The values in this table are calculated effective electron mass, volume per atom and minimum direct gap for 10 crystals of three elements, obtained with r2SCAN as implemented in VASP.

```
crystal            electron mass (mₑ)  volume per atom (Å³)  minimum direct gap (eV)
AlGa2As3 (Cm)                   0.080                 22.80                     1.24
LiBiSe2 (R-3m)                  0.214                 24.20                     1.39
Ga8As5P3 (P2)                   0.080                 21.75                     1.44
LuInN2 (I4_1/amd)               0.164                 13.13                     1.55
Zn3Te2Se (Imm2)                 0.117                 26.50                     1.59
Zn6Te5S (P-4m2)                 0.130                 26.89                     1.65
V2Zn2O7 (C2/m)                  1.430                 12.12                     2.51
ScGa5N6 (R3)                    0.217                 11.91                     2.59
LiTaO3 (Pnma)                   1.082                 10.13                     3.15
SiGeO4 (Fmmm)                   0.540                 19.29                     4.86
```

The mean effective electron mass is 1.017 mₑ for the 3 crystals that contain oxygen and 0.143 mₑ for the others. A larger effective electron mass is, as a rule, accompanied by a larger minimum direct gap. Compare LiBiSe2 and Zn3Te2Se: the effective electron mass is 0.214 mₑ for LiBiSe2 and 0.117 mₑ for Zn3Te2Se, while the minimum direct gap is 1.39 eV and 1.59 eV. So the crystal with the larger effective electron mass here has the smaller minimum direct gap. V2Zn2O7 and SiGeO4 also break the tendency: V2Zn2O7 has the larger effective electron mass (1.430 mₑ against 0.540 mₑ), yet its minimum direct gap is smaller (2.51 eV against 4.86 eV).